### Table of band gap and mean nearest-neighbour distance for crystals that contain zinc

The table below lists the band gap and mean nearest-neighbour distance of 15 crystals that contain zinc, which we calculate with LDA in SIESTA.

| crystal | band gap (eV) | mean nearest-neighbour distance (Å) |
|---|---|---|
| YZn (R-3m) | 0.00 | 2.951 |
| Zn3Pb3Te5Se (P3m1) | 0.18 | 2.760 |
| Zn2HgSe3 (Immm) | 0.00 | 2.633 |
| VZn3 (Cu3Au type) | 0.00 | 2.617 |
| ZnSe (NiAs type) | 0.00 | 2.610 |
| ZnPd (P4/mmm) | 0.00 | 2.589 |
| Zn2Hg3Pb3Se8 (Cmm2) | 0.36 | 2.583 |
| CaZn2As2 (P-3m1) | 0.55 | 2.582 |
| ZnHgTeSe (R3m) | 0.00 | 2.582 |
| Zn2Hg2TeSe3 (Pm) | 0.00 | 2.532 |
| ZnCd3Se2S2 (Cm) | 0.98 | 2.444 |
| ZnAl2Se4 (I-4) | 2.30 | 2.408 |
| Zn2SiSnP4 (I-4) | 1.03 | 2.308 |
| ZnCd2F6 (P-3m1) | 2.93 | 2.186 |
| Zn3CdO4 (Amm2) | 0.45 | 1.958 |

The table places YZn at one end of the mean nearest-neighbour distance range, with 2.951 Å, and Zn3CdO4 at the other, with 1.958 Å. Most crystals that have a larger mean nearest-neighbour distance show a smaller band gap. Compare Zn3Pb3Te5Se with ZnPd: Zn3Pb3Te5Se has the larger mean nearest-neighbour distance, 2.760 Å against 2.589 Å, while its band gap of 0.18 eV is larger than the 0.00 eV of ZnPd. The mean nearest-neighbour distance of ZnCd3Se2S2 (2.444 Å) is close to that of ZnAl2Se4 (2.408 Å), while their band gaps differ clearly: 0.98 eV against 2.30 eV. As a rule, LDA underestimates band gaps compared with measurement.